For 10 crystals of space group P6_3/mmc, the density and formation energy given here come from MACE-MPA-0 calculations run in MACE 0.3.16.

| crystal | density (g/cm³) | formation energy (eV/atom) |
|---|---|---|
| SrSnPb | 6.6 | -0.41 |
| LiHg3 | 11.2 | -0.19 |
| LuMg2 | 4.9 | 0.03 |
| MgCu2Sn | 6.7 | -0.09 |
| ThRh2 | 12.6 | -0.81 |
| MnGaFe | 7.8 | -0.08 |
| GdScIn | 6.6 | -0.35 |
| BaNiS3 | 4.6 | -0.92 |
| BaNbS3 | 4.6 | -1.47 |
| SrCuN | 5.9 | -0.08 |

Knowing the formation energy of a crystal here says little about its density.